## Crystals that contain nickel: mean nearest-neighbour distance, formation energy and shear modulus

Calculated values of mean nearest-neighbour distance, formation energy and shear modulus are given for 11 crystals that contain nickel. The calculations used PET-OMat-S in UPET.

| crystal | structure | mean nearest-neighbour distance (Å) | formation energy (eV/atom) | shear modulus (GPa) |
|---|---|---|---|---|
| NiPt3Si3Ge | Pm | 2.40 | -0.559 | 59.2 |
| CrNiGe | P6_3/mmc | 2.46 | -0.123 | 69.1 |
| Ni7PtSi8 | Cm | 2.30 | -0.494 | 62.4 |
| CoNiPt6Si8 | Cm | 2.37 | -0.628 | 68.6 |
| Mn3CoNi8 | Pmmm | 2.51 | -0.101 | 88.3 |
| Zn2Ni3Sn2 | C2/m | 2.50 | -0.141 | 27.2 |
| Ni3Ru | Cu3Au type | 2.54 | 0.155 | 86.3 |
| GdNiSb | half-Heusler | 2.77 | -0.880 | 54.5 |
| NiPdSi | P6_3/mmc | 2.43 | -0.503 | 65.7 |
| Fe4Ni3Pt | C2/m | 2.52 | -0.107 | 89.4 |
| Fe2Ni9Pt | P4/mmm | 2.49 | -0.078 | 91.0 |

As a tendency, a higher formation energy goes with a higher shear modulus. Compare Zn2Ni3Sn2 with CoNiPt6Si8: the formation energy is -0.141 eV/atom against -0.628 eV/atom, so higher for Zn2Ni3Sn2, while the shear modulus of Zn2Ni3Sn2 is lower, 27.2 GPa against 68.6 GPa.